### Results for crystals of space group I4/m that contain oxygen: band gap and minimum optical phonon frequency

For 8 crystals of space group I4/m that contain oxygen, the band gap and minimum optical phonon frequency were computed at the PBEsol level in VASP 6.6.1 and are listed here.

```
crystal    band gap (eV)  min. optical phonon at Γ (cm⁻¹)
Na4IrO4            0.000                              152
Ba2CaWO6           2.902                               41
Sr2MgMoO6          2.240                               28
La2AlGaO6          3.464                              −63
HfTiPb2O6          2.124                              −63
Mg2HfTiO6          2.582                             −266
Mg2ZrTiO6          2.530                             −266
Mg2ZrSnO6          2.165                             −276
```

At the top of the range for band gap was La2AlGaO6 with 3.464 eV. At the bottom was Na4IrO4 with 0.000 eV. In this table, the band gap and the minimum optical phonon frequency showed no clear relation to each other. In the phonon table, negative frequencies stood for imaginary ones, which meant that the structure was not stable in this form.